### Calculated electron affinity, ionisation energy and minimum direct gap of films that contain oxygen

The table below lists the electron affinity, ionisation energy and minimum direct gap of 12 films that contain oxygen, all calculated with BLYP in Quantum ESPRESSO 7.5. We did not relax the structures with the same method: that step had already been done with PBE.

| crystal | crystal structure | film | electron affinity (eV) | ionisation energy (eV) | minimum direct gap (eV) |
|---|---|---|---|---|---|
| WO3(100) | P4/ncc | 13.4 Å | 7.4 | 8.49 | 1.09 |
| Cu2GeO4(101) | I-42m | 4.1 Å | 6.6 | 6.85 | 0.26 |
| Zr3Sn2O10(100) | – | 9 Å, Sn at the surface | 5.1 | 5.64 | 0.82 |
| Zr3Ti2O10(100) | – | 9 Å, Ti at the surface | 4.2 | 5.88 | 1.69 |
| AlGaO3(0001) | – | 9 Å, Ga at the surface | 2.9 | 6.41 | 3.50 |
| Zr3Hf2O10(100) | – | 9 Å, Hf at the surface | 2.1 | 5.00 | 3.01 |
| ZrO2(100) | – | 9 Å, Zr at the surface | 2.1 | 4.95 | 3.05 |
| Rb2O(11-20) | R-3m | 10.7 Å | 1.7 | 2.05 | 0.37 |
| LuYO3(11-20) | P3m1 | 7.2 Å | 1.6 | 4.33 | 2.89 |
| LaYO3(11-20) | P3m1 | 3.8 Å | 1.4 | 4.30 | 3.10 |
| ScAl2GaO6(0001) | – | 9 Å, Sc at the surface | 1.3 | 3.60 | 2.48 |
| Al2GaBiO6(0001) | – | 9 Å, Bi at the surface | 1.0 | 4.29 | 3.29 |

Crystals with a higher ionisation energy mostly have a larger electron affinity as well. One exception: AlGaO3(0001) has a higher ionisation energy than Zr3Sn2O10(100) (6.41 eV against 5.64 eV), while its electron affinity is smaller (2.9 eV against 5.1 eV). The electron affinity is largest for WO3(100), at 7.4 eV, and smallest for Al2GaBiO6(0001), at 1.0 eV.